# Calculated Poisson's ratio, shear modulus and longitudinal speed of sound of crystals of space group Amm2 that contain silver

With PET-OMat-S in UPET, the Poisson's ratio, shear modulus and longitudinal speed of sound were calculated for 9 crystals of space group Amm2 that contain silver. The table collects the results.

| crystal | Poisson's ratio | shear modulus (GPa) | longitudinal speed of sound (km/s) |
|---|---|---|---|
| Co2CuAg3Sn2 | 0.3930 | 20.56 | 3.54 |
| Cu2AgSn | 0.3902 | 22.04 | 3.68 |
| Al2NiCu2Ag3 | 0.3897 | 27.80 | 4.38 |
| CuAg3Pd2Sn2 | 0.3889 | 24.26 | 3.66 |
| NiCu2Ag3Sn2 | 0.3766 | 23.98 | 3.62 |
| In3Ag5 | 0.3656 | 18.63 | 3.09 |
| ZrNbAg2 | 0.3637 | 35.75 | 4.35 |
| Co9Ag | 0.2970 | 75.87 | 5.35 |
| Ti2Al5Ag | 0.2601 | 62.23 | 6.62 |

Sorting by shear modulus brings out a trend: the Poisson's ratio is mostly lower where the shear modulus is higher, even if not in every case. For Al2NiCu2Ag3 and In3Ag5 the tendency is reversed: shear modulus 27.80 GPa against 18.63 GPa, Poisson's ratio 0.3897 against 0.3656, so Al2NiCu2Ag3 has the higher shear modulus but the higher Poisson's ratio.

For the crystals that contain copper, 5 in number, the mean Poisson's ratio is 0.3877. The rest come to 0.3216. Of all entries, Co2CuAg3Sn2 has the highest Poisson's ratio (0.3930) and Ti2Al5Ag the lowest (0.2601).